This report covers 8 point defects in crystals that contain sulfur. Their change in volume per atom and distance to the site's neighbours were obtained from PBE+D3(BJ) calculations carried out with VASP.

\begin{tabular}{lrrrr}
\hline
crystal & crystal structure & defect & change in volume (\%) & mean distance to neighbours (Å) \\
\hline
Al2SeS & P-6m2 & P-doped, −2.25\% biaxial strain in the (0001) plane, cell of 32 atoms & -1.36 & 2.32 \\
WS2 & P6\_3/mmc & P-doped, +2\% biaxial strain in the (0001) plane, cell of 24 atoms & -1.18 & 2.43 \\
TaMoSe3S & P3m1 & As-doped, cell of 24 atoms & -0.96 & 2.57 \\
Ga4SeS3 & P3m1 & Br-doped, −2.4\% biaxial strain in the (0001) plane, cell of 32 atoms & -0.24 & 2.66 \\
WMo3Se5S3 & P3m1 & As-doped, cell of 36 atoms & -0.19 & 2.53 \\
Ga4TeSe2S & P3m1 & Sb-doped, cell of 32 atoms & 0.64 & 2.62 \\
Sb4Te3S3 & Cm & Br-doped, cell of 30 atoms & 0.90 & 3.04 \\
CrMoSe2S2 & P3m1 & 12.5\% I & 1.91 & 2.77 \\
\hline
\end{tabular}

Br-doped Sb4Te3S3 has the largest distance to the site's neighbours in the table, at 3.04 Å, and P-doped Al2SeS has the smallest distance to the site's neighbours, at 2.32 Å. A larger change in volume per atom is usually found in the crystals with a larger distance to the site's neighbours, although not in every case. The tendency does not hold for As-doped TaMoSe3S and As-doped WMo3Se5S3. The distance to the site's neighbours of As-doped TaMoSe3S is larger, 2.57 Å compared with 2.53 Å, but its change in volume per atom, −0.96 %, is smaller than that of As-doped WMo3Se5S3, −0.19 %.